# Crystals that contain silicon: effective hole mass, minimum direct gap and mean nearest-neighbour distance

The table covers 8 crystals that contain silicon. Each row gives effective hole mass, minimum direct gap and mean nearest-neighbour distance as calculated with r2SCAN, using VASP 6.6.1.

| crystal | hole mass (mₑ) | minimum direct gap (eV) | mean nearest-neighbour distance (Å) |
|---|---|---|---|
| SiCO4 (P321) | 1.6 | 6.57 | 1.472 |
| ZrHfSiGeO8 (P-1) | 1.7 | 2.05 | 1.868 |
| SiGe5N8 (R-3m) | 0.8 | 2.69 | 1.913 |
| TiSi3O8 (P2/m) | 1.6 | 1.59 | 1.796 |
| TiSi2GeO8 (Immm) | 1.5 | 2.14 | 1.812 |
| SiGe2 (I-4m2) | 0.1 | 0.72 | 2.412 |
| SiGe9 (Imm2) | 0.1 | 0.66 | 2.434 |
| SiGe2SnO8 (C2/m) | 1.4 | 2.69 | 1.841 |

I see a tendency for the mean nearest-neighbour distance to be smaller in crystals whose effective hole mass is larger. ZrHfSiGeO8 and TiSi2GeO8 go against this: ZrHfSiGeO8 has the larger effective hole mass (1.7 mₑ against 1.5 mₑ), yet its mean nearest-neighbour distance is larger, 1.868 Å against 1.812 Å.